We calculated the mean nearest-neighbour distance, layer spacing and energy above the bulk of 9 sheets that contain iron with rev-vdW-DF2, using VASP, and collect the values below.

| crystal | form | mean nearest-neighbour distance (Å) | layer spacing (Å) | energy above the bulk (J/m²) |
|---|---|---|---|---|
| FeCoP2S6 | 2 layers | 2.1106 | 6.2757 | 0.33 |
| FeCoPBr | 3 layers | 2.2077 | 5.2043 | 0.52 |
| Fe2PBr | 4 layers | 2.3451 | 5.8157 | 0.54 |
| VFe2Se4 | 2 layers | 2.4569 | 6.2533 | 0.41 |
| VFeBr6 | 2 layers | 2.5122 | 6.0008 | 0.25 |
| FeBr3 | 2 layers | 2.5308 | 6.1240 | 0.24 |
| FeNi2Br6 | 2 layers | 2.5448 | 6.1495 | 0.25 |
| FeBr2 | 3 layers | 2.6021 | 6.2372 | 0.25 |
| FeI2 | 3 layers | 2.8032 | 6.7240 | 0.25 |

The mean nearest-neighbour distance is largest for FeI2 at 2.8032 Å and smallest for FeCoP2S6 at 2.1106 Å. Crystals with a higher energy above the bulk mostly have a smaller mean nearest-neighbour distance. FeI2 and FeBr3 go against this tendency. FeI2 has the higher energy above the bulk (0.25 J/m² against 0.24 J/m²), yet its mean nearest-neighbour distance, 2.8032 Å, is larger than that of FeBr3, 2.5308 Å.